### Change in volume per atom and density of states near the Fermi level for a set of point defects in crystals that contain cobalt

Listed here are change in volume per atom and density of states near the Fermi level for 9 point defects in crystals that contain cobalt. They were obtained from calculations with the unnamed code at the r2SCAN+rVV10 level.

| crystal | crystal structure | defect | change in volume (%) | DOS within 0.4 eV of the Fermi level (states/eV per atom) |
|---|---|---|---|---|
| CoSn2 | I4/mcm | 25% Sb | 0.8 | 0.498 |
| Al3Co | P4/mmm | Zn-doped, cell of 32 atoms | 1.1 | 0.432 |
| CoSi2 | fluorite | Sb-doped, cell of 24 atoms | 7.2 | 0.204 |
| AlFeCo2 | Heusler | Zn-doped, cell of 32 atoms | -0.1 | 0.453 |
| FeCo2Ge | Heusler | Sn-doped, cell of 32 atoms | 1.8 | 0.257 |
| Co3Si | P6_3/mmc | As-doped, cell of 24 atoms | 1.0 | 1.050 |
| NbAlCo2 | Heusler | Ge-doped, cell of 32 atoms | 0.0 | 0.198 |
| YGa5Co | P4/mmm | Fe-doped, cell of 28 atoms | 0.2 | 0.306 |
| BaCo2Ge2 | I4/mmm | 10% Zn | 1.6 | 0.597 |

The change in volume per atom ranges from -0.1 % for Zn-doped AlFeCo2 to 7.2 % for Sb-doped CoSi2. Within this set, the change in volume per atom does not follow the density of states near the Fermi level in any evident way.